Calculations with GFN1-xTB in tblite gave the change in volume per atom, distance to the site's neighbours and maximum gap near the Fermi level of 14 point defects in crystals that contain selenium. The table shows the results.

\begin{tabular}{lrrrrr}
\hline
crystal & crystal structure & defect & change in volume (\%) & mean distance to neighbours (Å) & max. gap near the Fermi level (eV) \\
\hline
WSe2 & P6\_3/mmc & Bi-doped, −0.5\% biaxial strain in the (0001) plane, cell of 24 atoms & 1.47 & 2.85 & 0.44 \\
MoSeS & P6\_3mc & Sb-doped, cell of 24 atoms & -1.92 & 2.83 & 0.74 \\
Mo4Se5S3 & P3m1 & Sb-doped, cell of 36 atoms & -1.79 & 2.83 & 0.62 \\
MoSe2 & R3m & 4.17\% Cl, −0.75\% biaxial strain in the (0001) plane & 0.29 & 2.69 & 0.72 \\
WMo3Se3S5 & Pm & As-doped, cell of 24 atoms & -3.00 & 2.59 & 0.99 \\
ZrSeS & Imma & P-doped, cell of 24 atoms & -1.12 & 2.56 & 0.26 \\
WMoSe3S & P3m1 & As-doped, −2\% biaxial strain in the (0001) plane, cell of 24 atoms & -2.26 & 2.56 & 0.46 \\
W2Se3S & P3m1 & As-doped, cell of 24 atoms & -2.04 & 2.53 & 0.30 \\
WSeS & P3m1 & 25\% As & -3.92 & 2.52 & 0.33 \\
WMoSe4 & P-6m2 & P-doped, −1.6\% biaxial strain in the (0001) plane, cell of 24 atoms & -1.38 & 2.51 & 0.68 \\
W3MoSe4S4 & P-6m2 & P-doped, cell of 36 atoms & -0.92 & 2.50 & 0.97 \\
W3MoSe3S5 & Cm & 10\% P & -1.24 & 2.46 & 0.56 \\
W2SeS3 & Pmm2 & P-doped, cell of 24 atoms & -1.68 & 2.45 & 0.84 \\
WMoSe2S2 & P3m1 & N-doped, cell of 36 atoms & -0.72 & 1.99 & 0.51 \\
\hline
\end{tabular}

In this table, the distance to the site's neighbours of Bi-doped WSe2 is the largest, at 2.85 Å. That of N-doped WMoSe2S2 is the smallest, at 1.99 Å. There is no clear trend between the distance to the site's neighbours and the maximum gap near the Fermi level among these crystals.